The distance to the site's neighbours and substitution energy below were calculated for 20 point defects in crystals that contain sodium with MACE-MPA-0, using MACE.

| crystal | crystal structure | defect | mean distance to neighbours (Å) | substitution energy (eV) |
|---|---|---|---|---|
| NaSn5 | P-42_1m | W-doped, cell of 24 atoms | 3.655 | 3.7 |
| NaBi | P4/mmm | Ti-doped, cell of 32 atoms | 3.329 | 1.1 |
| NaBr | rock salt | Se-doped, cell of 32 atoms | 2.885 | 2.4 |
| NaInS2 | R-3m | As-doped, cell of 28 atoms | 2.840 | 1.7 |
| NaCdP | P6_3mc | In-doped, cell of 24 atoms | 2.679 | 0.2 |
| NaAu2 | cubic Laves | Ga-doped, cell of 24 atoms | 2.676 | 0.0 |
| NaAlSi | P4/nmm | Ga-doped, cell of 24 atoms | 2.667 | 0.1 |
| NaCrSe2 | R-3m | Ti-doped, cell of 28 atoms | 2.616 | -1.5 |
| Na2Ta4O11 | R-3c | Li-doped, cell of 34 atoms | 2.571 | 0.0 |
| Na3SbSeS3 | R3m | Sn-doped, cell of 32 atoms | 2.462 | -0.2 |
| NaScO2 | R-3m | Zn-doped, +4.5% biaxial strain in the (0001) plane, cell of 28 atoms | 2.397 | 2.6 |
| NaBeAs | P6_3/mmc | Fe-doped, cell of 24 atoms | 2.311 | 1.7 |
| NaCaSiHO4 | P2_1 | Mg-doped, cell of 32 atoms | 2.304 | 0.0 |
| NaYF4 | R-3m | Sc-doped, cell of 24 atoms | 2.209 | 0.9 |
| NaTi2BiO6 | R3 | In-doped, cell of 40 atoms | 2.113 | 5.4 |
| NaAuF4 | I4/mcm | Zn-doped, cell of 24 atoms | 1.938 | -2.3 |
| Na2CuP | Cmcm | C-doped, cell of 32 atoms | 1.883 | 4.0 |
| NaLiNb2O6 | R3 | Ti-doped, cell of 40 atoms | 1.854 | 0.6 |
| NaPN2 | I-42d | Ge-doped, cell of 32 atoms | 1.834 | 1.5 |
| NaNO2 | Imm2 | S-doped, cell of 32 atoms | 1.512 | -1.6 |

The substitution energy ranges from -2.3 eV for Zn-doped NaAuF4 to 5.4 eV for In-doped NaTi2BiO6. There is no clear link between substitution energy and distance to the site's neighbours here.

Each defect is neutral, and its energy counts atoms as exchanged with the pure elements.